Calculated with PBEsol in VASP, the surface energy, ionisation energy and minimum direct gap of 17 films with (100) faces that contain nitrogen are summarized in the following table.

| crystal | crystal structure | film | surface energy (J/m²) | ionisation energy (eV) | minimum direct gap (eV) |
|---|---|---|---|---|---|
| NaN3(100) | C2/m | 8.9 Å | 0.2 | 5.563 | 4.3 |
| Li2CN2(100) | I4/mmm | 3.7 Å | 0.4 | 4.952 | 3.6 |
| In3AsPN(100) | Imm2 | 4.0 Å | 0.5 | 4.727 | 0.4 |
| In5P3N2(100) | Imm2 | 3.9 Å | 0.6 | 5.473 | 1.7 |
| Ga5P4N(100) | Imm2 | 3.7 Å | 0.6 | 5.802 | 2.1 |
| AlB2PN2(100) | Imm2 | 5.3 Å | 0.8 | 4.403 | 0.7 |
| ScInN2(100) | C2/m | 20.6 Å | 1.0 | 4.201 | 2.0 |
| Sc2InN3(100) | C2/m | 20.4 Å | 1.1 | 4.136 | 0.9 |
| ScGaN2(100) | Pmn2_1 | 10.0 Å | 1.4 | 4.541 | 2.5 |
| InAlN2(100) | Pna2_1 | 5.7 Å | 1.6 | 5.476 | 1.5 |
| LiSiNO(100) | Pca2_1 | 10.4 Å | 1.7 | 6.042 | 3.7 |
| ZnSiN2(100) | Pna2_1 | 13.1 Å | 2.1 | 5.614 | 2.1 |
| GaAl3N4(100) | Pmn2_1 | 6.3 Å | 2.3 | 5.899 | 2.5 |
| YScInN3(100) | C2/m | 9.8 Å | 2.3 | 3.329 | 0.8 |
| Y2Si3N4O3(100) | P-42_1m | 11.4 Å | 2.6 | 4.630 | 1.7 |
| Sc3Ga2N5(100) | C2/m | 13.5 Å | 2.7 | 4.347 | 0.9 |
| Y2Sc3N5(100) | C2/m | 14.2 Å | 2.9 | 3.127 | 0.3 |

Among the crystals listed, the largest minimum direct gap is found for NaN3(100), at 4.3 eV, while Y2Sc3N5(100) has the smallest, at 0.3 eV. Across the table, minimum direct gap and ionisation energy broadly rise together. Exceptions do occur. ScInN2(100) has a larger minimum direct gap than In3AsPN(100) (2.0 eV against 0.4 eV), yet its ionisation energy is lower (4.201 eV against 4.727 eV). For the 3 entries that contain yttrium, the mean minimum direct gap is 0.9 eV, against 2.1 eV for the others.